This table gives calculated band gaps for 13 crystals of space group C2/c. The method is PBE, and the calculations were done in GPAW 26.7.0. The structures come from an earlier relaxation with PBEsol. The mean atomic mass is not a calculated result. It follows from the chemical formula. Band gaps calculated with PBE are usually smaller than measured ones.

```
crystal    mean atomic mass (u)  band gap (eV)
NaVO3                        24            3.2
SrAl4O7                      26            3.9
SrC2S2N2                     29            3.8
PdSeO4                       42            1.3
NaTaGeO5                     45            3.5
ScCuW2O8                     50            0.8
SrTe2C2N2                    56            2.3
LiAuO2                       59            1.3
RbSbO2                       60            2.2
NaNiSe2                      60            0.0
KFeSe2                       63            0.4
NiAs2                        70            0.3
Hg2P3Cl                      88            1.1
```

The band gap ranges from 0.0 eV for NaNiSe2 to 3.9 eV for SrAl4O7. As a rule here, the band gap is smaller in crystals whose mean atomic mass is higher. Compare RbSbO2 with ScCuW2O8. With 60 u against 50 u, RbSbO2 has the higher mean atomic mass. Its band gap, however, is larger, at 2.2 eV against 0.8 eV. Splitting the table helps here. The 3 crystals that contain strontium have a mean band gap of 3.3 eV, the others one of 1.4 eV.